We ran PBE calculations in Quantum ESPRESSO 7.5 on 14 oxygen vacancies, and what you see in the table are the resulting defect formation energy, outward shift of the neighbours and density of states near the Fermi level.

<table>
<tr><th>crystal</th><th>crystal structure</th><th>defect</th><th>defect formation energy (eV)</th><th>mean outward shift of neighbours (Å)</th><th>DOS within 0.4 eV of the Fermi level (states/eV per atom)</th></tr>
<tr><td>Zr3O</td><td>R-3c</td><td>O vacancy, cell of 31 atoms</td><td>5.587</td><td>0.008</td><td>0.67</td></tr>
<tr><td>ReWO6</td><td>P4/mmm</td><td>O vacancy (next to 1 Re and 1 W), cell of 31 atoms</td><td>3.387</td><td>0.174</td><td>0.26</td></tr>
<tr><td>KIr4O8</td><td>I4/m</td><td>O vacancy (site 2 of 2), cell of 25 atoms</td><td>2.617</td><td>-0.118</td><td>0.53</td></tr>
<tr><td>BaSrNb2O6</td><td>P4/mmm</td><td>O vacancy (site 2 of 3), cell of 29 atoms</td><td>5.973</td><td>-0.049</td><td>0.29</td></tr>
<tr><td>Sr2Co2O5</td><td>P4/mmm</td><td>O vacancy (next to 2 Co), cell of 35 atoms</td><td>2.286</td><td>0.046</td><td>0.56</td></tr>
<tr><td>ZrNbO4</td><td>P-4m2</td><td>O vacancy (next to 2 Nb), cell of 23 atoms</td><td>4.356</td><td>-0.448</td><td>0.35</td></tr>
<tr><td>HfIrRu2O8</td><td>Pmmm</td><td>O vacancy (next to 1 Hf and 2 Ru), cell of 23 atoms</td><td>3.715</td><td>-0.007</td><td>0.58</td></tr>
<tr><td>Sr3Ti2NbO9</td><td>P4/mmm</td><td>O vacancy (site 3 of 4), cell of 29 atoms</td><td>6.080</td><td>-0.036</td><td>0.29</td></tr>
<tr><td>HfVO4</td><td>Cmmm</td><td>O vacancy (next to 2 Hf and 1 V), cell of 23 atoms</td><td>4.909</td><td>0.203</td><td>0.48</td></tr>
<tr><td>Ru3PbO8</td><td>Cmmm</td><td>O vacancy (next to 1 O, 1 Pb and 2 Ru), cell of 23 atoms</td><td>2.006</td><td>-0.259</td><td>0.68</td></tr>
<tr><td>TiO</td><td>P-62m</td><td>O vacancy, cell of 35 atoms</td><td>0.008</td><td>-0.018</td><td>0.23</td></tr>
<tr><td>HfWO4</td><td>P4/mmm</td><td>O vacancy, cell of 23 atoms</td><td>2.992</td><td>-0.132</td><td>0.38</td></tr>
<tr><td>Ir3RuO8</td><td>Cmmm</td><td>O vacancy (site 2 of 3), cell of 23 atoms</td><td>3.319</td><td>-0.135</td><td>0.49</td></tr>
<tr><td>RuO2</td><td>P4_2/mnm</td><td>O vacancy, cell of 23 atoms</td><td>2.019</td><td>0.012</td><td>0.73</td></tr>
</table>

For outward shift of the neighbours, the two ends are the O vacancy in HfVO4 at 0.203 Å and the O vacancy in ZrNbO4 at -0.448 Å. Knowing the defect formation energy of a crystal in this table doesn't really tell you much about its outward shift of the neighbours. Averaged over the 3 crystals that contain niobium, the outward shift of the neighbours is -0.178 Å, while the others come to -0.021 Å.

The energies below are for neutral defects, with atoms exchanged with the pure elements.